# Results for point defects in crystals that contain gallium: change in volume per atom and distance to the site's neighbours

We computed the change in volume per atom and distance to the site's neighbours of 6 point defects in crystals that contain gallium at the rSCAN level in VASP 6.6.1, and the table gathers the values.

| crystal | crystal structure | defect | change in volume (%) | mean distance to neighbours (Å) |
|---|---|---|---|---|
| AlGaIn2As4 | R3m | Ge-doped, cell of 32 atoms | 0.95 | 2.55 |
| GaIn2Sb3 | I-4m2 | Cd-doped, cell of 30 atoms | 0.32 | 2.82 |
| Al6GaN7 | R3m | 16.7% Hg | 7.32 | 2.27 |
| ScAlGaN3 | P3m1 | 16.7% S | 11.09 | 2.36 |
| Cr3Ga | Pm-3n | 25% Ge | -0.01 | 2.54 |
| GaInSe2 | P4/mmm | 25% Si | -0.36 | 2.77 |

Crystals with a larger distance to the site's neighbours mostly show a smaller change in volume per atom, although not every pair need follow this. Ge-doped AlGaIn2As4 and Cr3Ga with 25% Ge run against this pattern. Ge-doped AlGaIn2As4 has the larger distance to the site's neighbours (2.55 Å vs. 2.54 Å), and still its change in volume per atom, 0.95 %, is larger than the -0.01 % found for Cr3Ga with 25% Ge. The 3 crystals that contain indium have a mean distance to the site's neighbours of 2.71 Å, compared with 2.39 Å for the rest.